## Calculated maximum gap near the Fermi level and maximum shift of a host atom for point defects in crystals that contain antimony

For 6 point defects in crystals that contain antimony, maximum gap near the Fermi level and maximum shift of a host atom as calculated with PBE using GPAW.

| crystal | crystal structure | defect | max. gap near the Fermi level (eV) | max. shift of a host atom (Å) |
|---|---|---|---|---|
| SnBiSbTe4 | – | Bi-on-Sb antisite, sheet, cell of 28 atoms | 0.74 | 0.088 |
| BiSbS3 | – | Sb-on-S antisite (next to 1 Bi and 2 Sb), sheet, cell of 20 atoms | 0.65 | 0.128 |
| AlGa2Sb3 | P3m1 | Ga interstitial, cell of 25 atoms | 0.25 | 0.163 |
| BiSb3Te4Se2 | – | Sb-on-Te antisite (site 1 of 4), sheet, cell of 20 atoms | 0.56 | 0.173 |
| Al3Ga3SbAs5 | Cm | H interstitial, cell of 25 atoms | 0.52 | 0.458 |
| GeSb2Te4 | – | Te-on-Sb antisite (site 2 of 2), sheet, cell of 28 atoms | 0.24 | 0.694 |

Maximum gap near the Fermi level tends to fall as maximum shift of a host atom rises in this table. The Sb-on-Te antisite in BiSb3Te4Se2 and the Ga interstitial in AlGa2Sb3 go against this. The Sb-on-Te antisite in BiSb3Te4Se2 has the larger maximum shift of a host atom (0.173 Å against 0.163 Å) but a larger maximum gap near the Fermi level (0.56 eV against 0.25 eV). The Bi-on-Sb antisite in SnBiSbTe4 has the largest maximum gap near the Fermi level (0.74 eV), and the Te-on-Sb antisite in GeSb2Te4 has the smallest maximum gap near the Fermi level (0.24 eV).